### Crystals that contain arsenic and their elastic constant C13, minimum direct gap and Young's modulus

Listed here are 8 crystals that contain arsenic with their elastic constant C13, minimum direct gap and Young's modulus, calculated with PBEsol in VASP.

```
crystal   structure  C13 (GPa)  minimum direct gap (eV)  Young's modulus (GPa)
InAsO4       I4_1/a      111.8                     1.39                  138.7
Ga4AsP3       I-42m       57.2                     1.39                  125.7
ScGaAsP        P3m1       57.0                     0.99                   35.0
Ga2AsP        I-42d       54.9                     1.11                  119.6
Al4Sb3As        R3m       31.3                     0.39                   77.4
NaSnAs       P6_3mc       16.8                     0.50                   43.9
K2Be2AsP      P-6m2        9.2                     0.94                   81.9
Zn2AsI         P3m1        8.4                     0.25                   33.0
```

Crystals with a larger minimum direct gap mostly have a higher elastic constant C13 as well. The tendency does not hold for K2Be2AsP and Al4Sb3As. Although the minimum direct gap of K2Be2AsP is larger (0.94 eV against 0.39 eV), its elastic constant C13 is lower (9.2 GPa against 31.3 GPa). Crystals that contain phosphorus (4 of them) have a mean minimum direct gap of 1.11 eV, compared with 0.63 eV for the others.